### Crystals of the CsCl type: net spin moment per atom, mean nearest-neighbour distance and density

We calculated the net spin moment per atom, mean nearest-neighbour distance and density of 11 crystals of the CsCl type. The method was PBEsol, and the program was ABINIT. The mean atomic mass in the table comes from the formula alone. No calculation was needed for it.

| crystal | net moment per atom (μB) | mean nearest-neighbour distance (Å) | density (g/cm³) | mean atomic mass (u) |
|---|---|---|---|---|
| TiAg | 0.49 | 2.800 | 7.65 | 78 |
| TiAu | 0.37 | 2.794 | 12.11 | 122 |
| FePt | 1.71 | 2.611 | 15.20 | 125 |
| FePd | 1.70 | 2.599 | 9.97 | 81 |
| MnRh | 2.02 | 2.589 | 9.80 | 79 |
| FeRh | 2.10 | 2.568 | 10.11 | 79 |
| MnCo | 1.99 | 2.437 | 8.49 | 57 |
| FeNi | 1.74 | 2.434 | 8.57 | 57 |
| FeCo | 2.25 | 2.428 | 8.65 | 57 |
| CoCu | 0.73 | 2.419 | 9.33 | 61 |
| CoSi | 0.23 | 2.384 | 6.92 | 44 |

The mean atomic mass generally increases with the mean nearest-neighbour distance. This holds for most, though not necessarily all, of the crystals. An example against the trend is TiAg. Its mean nearest-neighbour distance of 2.800 Å exceeds the 2.599 Å of FePd. Its mean atomic mass of 78 u is nonetheless lower than that of FePd, which is 81 u.

MnCo and CoCu likewise depart from the tendency. Of the two, MnCo has the larger mean nearest-neighbour distance (2.437 Å against 2.419 Å). Its mean atomic mass (57 u) is still lower than that of CoCu (61 u). The mean nearest-neighbour distance of TiAg is the largest in this set, at 2.800 Å. At the other end, CoSi has a mean nearest-neighbour distance of 2.384 Å. In the series FeNi 2.434 Å, FePd 2.599 Å, FePt 2.611 Å, one element moves down its group. The mean nearest-neighbour distance rises at each step. FePt and FePd are almost equal in mean nearest-neighbour distance. They are far apart in mean atomic mass: 125 u against 81 u. Their values of mean nearest-neighbour distance are 2.611 Å and 2.599 Å.